# Crystals of space group Pm that contain nitrogen: minimum direct gap, effective electron mass and mean nearest-neighbour distance

Table entries give the minimum direct gap, effective electron mass and mean nearest-neighbour distance for 7 crystals of space group Pm that contain nitrogen. These values come from PBEsol calculations carried out in the unnamed plane-wave code. Mean atomic masses are taken from the formula of each crystal.

\begin{tabular}{lrrrr}
\hline
crystal & minimum direct gap (eV) & electron mass (mₑ) & mean atomic mass (u) & mean nearest-neighbour distance (Å) \\
\hline
ScAl2GaN4 & 3.323 & 0.314 & 28.08 & 1.9183 \\
Si3GeSn2N8 & 1.932 & 0.333 & 36.17 & 1.7901 \\
HfSi4PbN8 & 1.050 & 0.497 & 43.58 & 1.7847 \\
ZrSi3Ge2N8 & 2.545 & 0.562 & 30.91 & 1.7804 \\
HfSi3Ge2N8 & 2.637 & 0.413 & 37.15 & 1.7792 \\
ZrHfSi4N8 & 2.230 & 0.746 & 35.29 & 1.7783 \\
Li2SeC2SN2 & 4.075 & 1.436 & 22.12 & 1.4971 \\
\hline
\end{tabular}

Where the mean nearest-neighbour distance is larger, the effective electron mass is mostly smaller. HfSi4PbN8 and HfSi3Ge2N8 run against this tendency. HfSi4PbN8 has the larger mean nearest-neighbour distance (1.7847 Å against 1.7792 Å), yet its effective electron mass is larger (0.497 mₑ against 0.413 mₑ).